## Crystals of space group I4/mmm compared by elastic constant C44, Poisson's ratio and bulk modulus

Each of the 12 crystals of space group I4/mmm in the table has its elastic constant C44, Poisson's ratio and bulk modulus listed, as calculated with PBEsol in the unnamed plane-wave code.

```
crystal	C44 (GPa)	Poisson's ratio	bulk modulus (GPa)
Ba2HfSe4	17.56	0.2926	53
Mg4Bi2O	18.28	0.3052	57
YAg2B2C	34.92	0.3395	149
V7Cu	41.57	0.3745	195
ZrAu2	68.69	0.3992	168
Hf6Ta	70.27	0.3501	116
ThAl8Ni4	74.84	0.2346	135
Zr3RuN4	77.03	0.3180	275
AlCu8	92.09	0.3432	161
TiMo8	96.39	0.3067	259
AlCu2	106.82	0.3631	146
NbW8	136.30	0.2931	306
```

For these crystals, the Poisson's ratio and the bulk modulus show no evident connection. For the Poisson's ratio, the two ends of the table are ThAl8Ni4 at 0.2346 and ZrAu2 at 0.3992.